The table below lists the volume per atom, density, formation energy and band gap of 9 crystals of space group Amm2. All values were calculated with WC in SIESTA.

```
crystal,volume per atom (Å³),density (g/cm³),formation energy (eV/atom),band gap (eV)
BaSrZr2O6,14.4,5.8,-3.508,3.13
Ba2HfTiO6,13.7,7.2,-3.497,2.67
Ta3NbO10,17.2,5.5,-2.822,2.63
TaTlF8,14.1,6.3,-2.669,1.40
NbTlF8,14.0,5.3,-2.583,1.49
VTlF8,13.7,4.9,-2.392,1.50
Li2Ta2P3Cl3,17.9,5.3,-0.756,0.00
Ag2AuPd3,15.8,12.8,-0.038,0.00
Ti3Ag5,16.6,8.5,0.075,0.00
```

For VTlF8 1.50 eV, NbTlF8 1.49 eV, TaTlF8 1.40 eV, where one element moves down its group and the rest is unchanged, the band gap decreases with each step. Crystals with a higher formation energy mostly have a smaller band gap, though this is a tendency and not a strict rule. VTlF8 and TaTlF8 go against this trend. VTlF8 has the higher formation energy of the two (−2.392 eV/atom against −2.669 eV/atom), yet its band gap (1.50 eV) is larger than that of TaTlF8 (1.40 eV). If we separate out the 3 crystals that contain oxygen, their mean band gap comes to 2.81 eV, against 0.73 eV for the rest. Keep in mind that these calculations say nothing about whether each crystal can be made. Some of them are known only from calculations.